### Minimum direct gap, formation energy and volume per atom of crystals that contain mercury

The minimum direct gap, formation energy and volume per atom given here for 14 crystals that contain mercury were calculated, with LDA as the method and CP2K 2026.2 as the code.

```
crystal           minimum direct gap (eV)  formation energy (eV/atom)  volume per atom (Å³)
HgPbTe2 (P6_3mc)                     0.58                     -0.0874                38.469
Cd4HgTe5 (R3m)                       0.27                     -0.3255                33.629
Hg2Pb2Te3Se (Pm)                     0.28                     -0.2211                31.893
HgPbS2 (P-4m2)                       0.77                     -0.2511                28.769
Zn5HgTe6 (Cm)                        0.96                     -0.3728                28.324
Hg3Pb2S5 (I-4m2)                     0.49                     -0.2696                27.772
Cs2HgO2 (I4/mmm)                     2.06                     -1.1914                26.340
Cd5Hg2S7 (R3m)                       0.23                     -0.5554                24.509
MgCd3HgS5 (R3m)                      0.54                     -0.7419                24.088
Mg3HgS4 (P-4m2)                      1.65                     -1.1373                22.989
Mg5HgS6 (P3m1)                       1.23                     -1.2420                22.840
ZnCdHgS3 (Imm2)                      0.51                     -0.6111                22.458
Zn4HgSe2S3 (R3m)                     0.17                     -0.6868                20.994
HgAs2O6 (P-31m)                      1.47                     -1.2111                11.279
```

The largest volume per atom belongs to HgPbTe2, at 38.469 Å³. The smallest belongs to HgAs2O6, at 11.279 Å³. As a rule, the formation energy tends to be higher where the volume per atom is larger.

Compare Cs2HgO2 and ZnCdHgS3: Cs2HgO2 has a larger volume per atom, 26.340 Å³ against 22.458 Å³, and still its formation energy of -1.1914 eV/atom is lower than the -0.6111 eV/atom of ZnCdHgS3. Averaged over the 4 crystals that contain tellurium, the volume per atom is 33.079 Å³. For the rest it is 23.204 Å³.